Table 1 gives calculated values of band gaps for 6 crystals of space group Pmm2 that contain oxygen. The calculations used PBEsol and were run in Quantum ESPRESSO. The geometries used here come from an earlier relaxation with LDA. The mean atomic mass is not a calculated result. It follows directly from the chemical formula.

```
crystal     band gap (eV)  mean atomic mass (u)
Zr3NbO8               0.0                  41.2
Zr3GeO8               2.2                  39.5
BaSrHfTiO6            2.6                  54.7
Zr3TiO8               2.7                  37.5
Zr3SiO8               3.0                  35.8
Zr3HfO8               4.1                  48.3
```

Across the table, the band gap is largest for Zr3HfO8 and smallest for Zr3NbO8. The two values are 4.1 eV and 0.0 eV. The table shows no clear relation between the mean atomic mass and the band gap.